## Density and mean nearest-neighbour distance of crystals of space group P4/mmm

We run SevenNet-0 calculations in SevenNet on 7 crystals of space group P4/mmm and collect their density and mean nearest-neighbour distance in the table below. One column is not a calculated result: the mean atomic mass, which we read off the formula. Whether all of these crystals can be made is something these calculations do not show. A few exist only on paper.

```
crystal     density (g/cm³)  mean nearest-neighbour distance (Å)  mean atomic mass (u)
CaLiO2                  2.8                                 2.05                  19.8
SrHfTi2O6               6.4                                 2.08                  45.8
Zr3HfO8                 7.1                                 2.22                  48.3
KHf2AlO6                6.4                                 2.18                  51.9
Ba2LiInO4               5.1                                 2.18                  57.6
Al2CuPtRu2             10.3                                 2.59                  85.8
AuPt                   19.4                                 2.87                 196.0
```

Of all these crystals, CaLiO2 shows the smallest mean nearest-neighbour distance at 2.05 Å, while AuPt reaches 2.87 Å, the largest mean nearest-neighbour distance here. Mean nearest-neighbour distance and density tend to move together here: a larger mean nearest-neighbour distance usually comes with a higher density. Ba2LiInO4 breaks this: its mean nearest-neighbour distance is 2.18 Å against 2.08 Å for SrHfTi2O6, so it has the larger mean nearest-neighbour distance, yet its density of 5.1 g/cm³ is lower than the 6.4 g/cm³ of SrHfTi2O6.